## Calculated elastic constant C44 and Poisson's ratio of crystals that contain yttrium

For 18 crystals that contain yttrium, the table gives the elastic constant C44 and Poisson's ratio. These are calculated values, obtained with PET-OMat-S in UPET 0.3.1.

| crystal | C44 (GPa) | Poisson's ratio |
|---|---|---|
| YTe (rock salt) | 2.7 | 0.380 |
| Y4MgScRh2 (R-3m) | 20.5 | 0.380 |
| YClO (P4/nmm) | 22.2 | 0.316 |
| NaYInAg (P4mm) | 22.5 | 0.247 |
| Y4MgScIr2 (R-3m) | 23.1 | 0.363 |
| ErYCdAg (F-43m) | 33.1 | 0.311 |
| LaYRh6Sn4 (P6/mmm) | 59.1 | 0.286 |
| YZnSi (P-62m) | 59.6 | 0.310 |
| Y2AgGe2 (P4/mbm) | 63.6 | 0.257 |
| Ba2YNbO6 (Fm-3m) | 66.1 | 0.258 |
| LaYAl4Rh6 (P6/mmm) | 67.6 | 0.279 |
| Y2Sc2InN5 (R-3m) | 97.3 | 0.235 |
| YScAlN3 (P3m1) | 109.3 | 0.261 |
| YSc2In2N5 (I4mm) | 114.6 | 0.238 |
| Y2Sc4AlN7 (R3m) | 121.6 | 0.226 |
| YN (rock salt) | 122.4 | 0.193 |
| YScAl2N4 (R3m) | 125.4 | 0.237 |
| YSc6N7 (R-3m) | 139.2 | 0.195 |

If we compare two crystals, the one with the higher Poisson's ratio will in most cases have the lower elastic constant C44. YZnSi and NaYInAg go against this. Although YZnSi has the higher Poisson's ratio of the two (0.310 and 0.247), its elastic constant C44 of 59.6 GPa is higher than the 22.5 GPa of NaYInAg. Of the crystals in the table, 7 contain nitrogen. Their mean elastic constant C44 is 118.5 GPa, while that of the others is 40.0 GPa.